## Computed net spin moments per atom of crystals that contain sulfur

We calculated the net spin moments per atom of 14 crystals that contain sulfur with PBE. The runs were done in CP2K 2026.2. The table below collects the results. We used structures relaxed previously with PBEsol. The mean atomic mass column requires no calculation. The formula alone determines it. The results say nothing about whether all of these crystals can be made. Several may exist only on paper.

| crystal | mean atomic mass (u) | net moment per atom (μB) |
|---|---|---|
| Lu2MnS4 (spinel) | 76 | 0.714 |
| BaVS3 (P6_3/mmc) | 57 | 0.149 |
| La2TiMnS6 (Fm-3m) | 57 | 0.318 |
| Fe2PbS3 (Cmcm) | 69 | 0.337 |
| RuPbSO3 (Amm2) | 65 | 0.232 |
| Ba2FeHgS4 (P4/mmm) | 82 | 0.402 |
| CrAgS2 (R3m) | 56 | 0.750 |
| Mg2MnS3 (I-4m2) | 33 | 0.000 |
| La2VCoS6 (P4/mmm) | 58 | 0.000 |
| Sr2CrHgS4 (P4/mmm) | 70 | 0.000 |
| TiNiBi2S6 (R3) | 72 | 0.000 |
| Ba2Fe2S2OF2 (I4/mmm) | 56 | 0.869 |
| CoS2 (Pa-3) | 41 | 0.316 |
| Ba3Fe2SO5 (P4/mmm) | 58 | 0.763 |

With mean atomic masses of 57 u and 58 u, BaVS3 and Ba3Fe2SO5 are almost equal in mean atomic mass. Their net spin moments per atom, 0.149 μB and 0.763 μB, are well apart. In this set, the net spin moment per atom does not follow the mean atomic mass in any clear way. Averaged over the 3 crystals that contain oxygen, the net spin moment per atom is 0.621 μB. The other crystals give a mean of 0.271 μB.